# A comparison of Grüneisen parameter and maximum zone-centre phonon frequency without LO shift in crystals of four elements

This table reports calculated Grüneisen parameter and maximum zone-centre phonon frequency without LO shift for 10 crystals of four elements. All values come from PBEsol calculations performed in VASP.

\begin{tabular}{lrr}
\hline
crystal & Grüneisen parameter at 300 K & max. phonon at Γ, no LO shift (cm⁻¹) \\
\hline
MgPbTeSe (R3m) & 1.9 & 201.89 \\
Cu2ZnSnS4 (I-42m) & 1.0 & 342.69 \\
MgZnSeS (R3m) & 0.7 & 345.67 \\
Al2InSbAs2 (I-4m2) & 0.6 & 350.80 \\
Al3NiIrRu (P4mm) & 1.8 & 408.58 \\
NbNiRuSi2 (I-4m2) & 1.9 & 559.44 \\
Be2GeSnP4 (I-4) & 0.6 & 616.26 \\
Ba2TiNbO6 (Fm-3m) & 1.7 & 712.51 \\
NaLiNb2O6 (R3) & 1.7 & 893.41 \\
CaScGeH (P-6m2) & 1.1 & 1086.08 \\
\hline
\end{tabular}

Within this set, the Grüneisen parameter offers no reliable guide to the maximum zone-centre phonon frequency without LO shift.